Crystals with the rock-salt structure that contain silicon compared by density of states at the Fermi level and Fermi velocity

Using the unnamed code with r2SCAN, we computed the density of states at the Fermi level and Fermi velocity of 6 crystals with the rock-salt structure that contain silicon. The table summarizes the results. Unlike the other columns, the mean atomic mass follows directly from the formula.

\begin{tabular}{lrrr}
\hline
crystal & DOS at the Fermi level (states/eV per atom) & mean Fermi velocity (×10⁵ m/s) & mean atomic mass (u) \\
\hline
SiGe & 0.434 & 14.06 & 50.4 \\
SiPb & 0.566 & 13.54 & 117.6 \\
SiSn & 0.512 & 13.06 & 73.4 \\
InSi & 0.472 & 12.79 & 71.5 \\
NiSi & 0.589 & 8.36 & 43.4 \\
VSi & 0.917 & 4.04 & 39.5 \\
\hline
\end{tabular}

In this set, the Fermi velocity is highest for SiGe (14.06 ×10⁵ m/s) and lowest for VSi (4.04 ×10⁵ m/s). Across the table, Fermi velocity and density of states at the Fermi level mostly move in opposite directions, a higher Fermi velocity usually meaning a lower density of states at the Fermi level. SiPb runs against this trend: its Fermi velocity is higher than that of InSi (13.54 ×10⁵ m/s against 12.79 ×10⁵ m/s), yet its density of states at the Fermi level, at 0.566 states/eV per atom, is higher than the 0.472 states/eV per atom of InSi. Moving one element down its group does not shift the Fermi velocity consistently: SiGe 14.06 ×10⁵ m/s, SiSn 13.06 ×10⁵ m/s, SiPb 13.54 ×10⁵ m/s.